# Computed change in volume per atom and substitution energy for point defects in crystals that contain silicon

For 11 point defects in crystals that contain silicon, we calculated the change in volume per atom and substitution energy with SevenNet-0, using SevenNet, and the results are collected in the table below.

```
crystal   crystal structure                                                             defect  change in volume (%)  substitution energy (eV)
Si3Ge3N8                 R3                                          B-doped, cell of 28 atoms                  -2.3                      2.54
BaPtSi3                I4mm                                         Co-doped, cell of 25 atoms                  -1.6                      1.21
Si3Sn                  P3m1                                         Ga-doped, cell of 36 atoms                  -1.1                     -0.38
SiSn5C6                P31m                                          N-doped, cell of 36 atoms                  -0.6                     -1.44
PtSi                   Pnma                                         Ir-doped, cell of 32 atoms                  -0.3                     -0.20
SrGaSiH                P3m1                                         Al-doped, cell of 36 atoms                   0.1                     -0.09
Hf3Si2               P4/mbm                                         As-doped, cell of 30 atoms                   0.2                     -0.28
Si7C                     R3                                         Al-doped, cell of 32 atoms                   1.1                      0.29
TiSiO4                   C2                                         Hf-doped, cell of 36 atoms                   1.2                     -0.68
SnSiO4                 P2_1                                          F-doped, cell of 24 atoms                   1.6                      0.31
PdPtSi2              P2_1/m  Cd-doped, −3% biaxial strain in the (010) plane, cell of 32 atoms                   1.8                      2.09
```

The highest substitution energy in the table belongs to B-doped Si3Ge3N8 (2.54 eV), and the lowest belongs to N-doped SiSn5C6 (-1.44 eV). Sorting the crystals by change in volume per atom brings no visible order to their substitution energy. The 3 crystals that contain tin have a mean substitution energy of -0.50 eV, while the others average 0.61 eV.

Each defect is taken as neutral, and its energy refers to exchange of atoms with the pure elements.